**Calculated distance to the site's neighbours and change in volume per atom of carbon-doped crystals**

We calculated the distance to the site's neighbours and change in volume per atom of 9 carbon-doped crystals with GFN1-xTB, using tblite, and collected the results in this table.

```json
[
  {"crystal": "Si5Sn", "crystal structure": "Imm2", "defect": "C-doped, cell of 30 atoms", "mean distance to neighbours (Å)": 2.056, "change in volume (%)": -5.50},
  {"crystal": "Si", "crystal structure": "R-3m", "defect": "C-doped, +1% biaxial strain in the (111) plane, cell of 32 atoms", "mean distance to neighbours (Å)": 2.053, "change in volume (%)": -2.10},
  {"crystal": "B6PN5", "crystal structure": "R3", "defect": "C-doped, cell of 48 atoms", "mean distance to neighbours (Å)": 1.610, "change in volume (%)": 0.37},
  {"crystal": "GeSn", "crystal structure": "wurtzite", "defect": "C-doped, cell of 48 atoms", "mean distance to neighbours (Å)": 2.189, "change in volume (%)": -2.96},
  {"crystal": "B4PN3", "crystal structure": "Cm", "defect": "C-doped, cell of 40 atoms", "mean distance to neighbours (Å)": 1.488, "change in volume (%)": 2.40},
  {"crystal": "Si5PbN8", "crystal structure": "R-3m", "defect": "C-doped, cell of 28 atoms", "mean distance to neighbours (Å)": 1.992, "change in volume (%)": 0.99},
  {"crystal": "SiGe2Sn", "crystal structure": "Pm", "defect": "C-doped, cell of 24 atoms", "mean distance to neighbours (Å)": 2.154, "change in volume (%)": -6.28},
  {"crystal": "SiGe6Sn5", "crystal structure": "P31m", "defect": "C-doped, cell of 36 atoms", "mean distance to neighbours (Å)": 2.173, "change in volume (%)": -5.17},
  {"crystal": "Ga3AlAs4", "crystal structure": "P3m1", "defect": "C-doped, cell of 32 atoms", "mean distance to neighbours (Å)": 2.153, "change in volume (%)": -3.73}
]
```

The change in volume per atom and the distance to the site's neighbours mostly move in opposite directions, so a larger change in volume per atom usually means a smaller distance to the site's neighbours. C-doped GeSn and C-doped Si5Sn go against the trend. With −2.96 % against −5.50 %, C-doped GeSn has the larger change in volume per atom, yet its distance to the site's neighbours of 2.189 Å is larger than the 2.056 Å of C-doped Si5Sn.